# Minimum direct gap, effective electron mass and effective hole mass of crystals that contain sulfur

For each of 11 crystals that contain sulfur, minimum direct gap, effective electron mass and effective hole mass are given. These were obtained with r2SCAN+D3(BJ), run in GPAW. The crystal structures had been relaxed with a different method, PBEsol, before these calculations.

| crystal | minimum direct gap (eV) | electron mass (mₑ) | hole mass (mₑ) |
|---|---|---|---|
| BaS2 (I4/mmm) | 1.56 | 0.48 | 1.0 |
| Li2ZnSnS4 (I-42m) | 2.29 | 0.29 | 0.6 |
| KAg2PS4 (I-42m) | 1.99 | 0.26 | 0.6 |
| CdPbSeS (R3m) | 1.28 | 0.22 | 0.4 |
| MgCd3S4 (P-4m2) | 2.03 | 0.20 | 0.5 |
| ZnCd3S4 (P-4m2) | 1.73 | 0.17 | 0.4 |
| CdS (wurtzite) | 1.65 | 0.16 | 0.4 |
| ZnCdSeS (P3m1) | 1.16 | 0.14 | 0.4 |
| Cd3HgS4 (P-4m2) | 1.08 | 0.12 | 0.3 |
| ZnHgS2 (P3m1) | 0.93 | 0.12 | 0.3 |
| CdHgSeS (P3m1) | 0.32 | 0.05 | 0.1 |

Where the minimum direct gap is larger, the effective hole mass is usually larger as well. Compare MgCd3S4 (minimum direct gap 2.03 eV, effective hole mass 0.5 mₑ) with BaS2 (minimum direct gap 1.56 eV, effective hole mass 1.0 mₑ). MgCd3S4 has the larger minimum direct gap, yet the smaller effective hole mass.

Averaged over the 3 crystals that contain mercury, the minimum direct gap is 0.78 eV. Over the remaining crystals it is 1.71 eV. Li2ZnSnS4 has the largest minimum direct gap in the table, at 2.29 eV. CdHgSeS has the smallest, at 0.32 eV.